# Calculated formation energy, maximum zone-centre phonon frequency without LO shift and longitudinal speed of sound for crystals of three elements

For each of 18 crystals of three elements, the table gives the formation energy, maximum zone-centre phonon frequency without LO shift and longitudinal speed of sound as calculated with SevenNet-0 in SevenNet.

| crystal | formation energy (eV/atom) | max. phonon at Γ, no LO shift (cm⁻¹) | longitudinal speed of sound (km/s) |
|---|---|---|---|
| Cd3PbTe4 (R3m) | -0.445 | 142.0 | 2.7 |
| PdRuSn8 (I-4c2) | -0.200 | 151.6 | 3.0 |
| AlInAu (half-Heusler) | -0.287 | 158.6 | 3.2 |
| NiRuSn8 (I-4c2) | -0.144 | 158.4 | 3.2 |
| Na3AuO (Pm-3m) | -0.856 | 328.7 | 3.6 |
| Si5Ge3Sn2 (Cm) | 0.046 | 410.5 | 4.6 |
| Hf3NbO8 (Amm2) | -3.211 | 622.3 | 4.9 |
| ScNiGe (P-62m) | -0.813 | 233.2 | 5.4 |
| Ti2Al3Cu (Cm) | -0.386 | 308.8 | 5.8 |
| ScTaO4 (Pc) | -3.195 | 771.0 | 5.8 |
| Hf2Co12P7 (P-6) | -0.814 | 401.7 | 5.8 |
| TiMoSi (P-62m) | -0.746 | 396.3 | 6.1 |
| ScTaO4 (Cmmm) | -3.201 | 764.5 | 6.6 |
| TiZnO3 (R-3c) | -2.364 | 719.5 | 7.9 |
| Sc4InN5 (Immm) | -1.520 | 591.4 | 7.9 |
| TiGeO4 (Cmmm) | -2.359 | 744.6 | 8.2 |
| ScAlO3 (R-3) | -3.268 | 673.1 | 9.0 |
| ScAlN2 (P4/mmm) | -1.456 | 647.4 | 10.3 |

As a tendency, a higher maximum zone-centre phonon frequency without LO shift goes with a higher longitudinal speed of sound. ScTaO4 (Pc) and ScAlN2 run against this: ScTaO4 (Pc) has the higher maximum zone-centre phonon frequency without LO shift (771.0 cm⁻¹ against 647.4 cm⁻¹), yet its longitudinal speed of sound is lower, 5.8 km/s against 10.3 km/s.

A further exception is Si5Ge3Sn2 against Ti2Al3Cu. Si5Ge3Sn2 has the higher maximum zone-centre phonon frequency without LO shift (410.5 cm⁻¹ against 308.8 cm⁻¹), yet its longitudinal speed of sound, at 4.6 km/s, is lower than the 5.8 km/s of Ti2Al3Cu. Of the entries, 3 contain tin. Their mean longitudinal speed of sound is 3.6 km/s, compared with 6.2 km/s for the others. The longitudinal speed of sound of ScAlN2 is the highest in the table, at 10.3 km/s, and that of Cd3PbTe4 the lowest, at 2.7 km/s.